Each of the 12 films that contain gallium in the table was calculated with PBEsol using the unnamed plane-wave code, and the columns give their band gap and ionisation energy.

| crystal | crystal structure | film | band gap (eV) | ionisation energy (eV) |
|---|---|---|---|---|
| Li3AlGa2Se3S3(010) | Cm | 11.0 Å | 1.9 | 5.72 |
| GaN(10-10) | wurtzite | 5.5 Å | 1.9 | 5.81 |
| AlGa2N3(100) | Imm2 | 7.9 Å | 1.8 | 5.70 |
| GaInAsP(010) | Cm | 4.1 Å | 1.6 | 5.30 |
| Al3GaP2N2(11-20) | P3m1 | 7.0 Å | 1.4 | 5.35 |
| AlGaBi2(11-20) | P3m1 | 4.5 Å | 1.1 | 4.76 |
| Ga2In3As3P2(11-20) | R3m | 8.2 Å | 1.1 | 5.07 |
| Ga2PN(11-20) | P3m1 | 7.0 Å | 1.1 | 5.34 |
| GaIn4Sb5(11-20) | R3m | 4.6 Å | 1.0 | 4.83 |
| Al2Ga3SbP4(11-20) | R3m | 7.9 Å | 0.9 | 5.15 |
| Ga2HgSe2(010) | – | 9 Å, Se at the surface | 0.8 | 5.01 |
| GaSb(11-20) | wurtzite | 6.5 Å | 0.5 | 4.95 |

There is a general tendency in the table for the band gap to be larger when the ionisation energy is higher. Al2Ga3SbP4(11-20) and AlGaBi2(11-20) show that the rule can fail. The ionisation energy is higher for Al2Ga3SbP4(11-20) (5.15 eV) than for AlGaBi2(11-20) (4.76 eV), whereas the band gap is smaller for Al2Ga3SbP4(11-20) (0.9 eV) than for AlGaBi2(11-20) (1.1 eV). The mean ionisation energy is 5.55 eV for the 4 crystals that contain nitrogen and 5.10 eV for all other crystals in the table. The ionisation energy ranges from 4.76 eV for AlGaBi2(11-20) to 5.81 eV for GaN(10-10).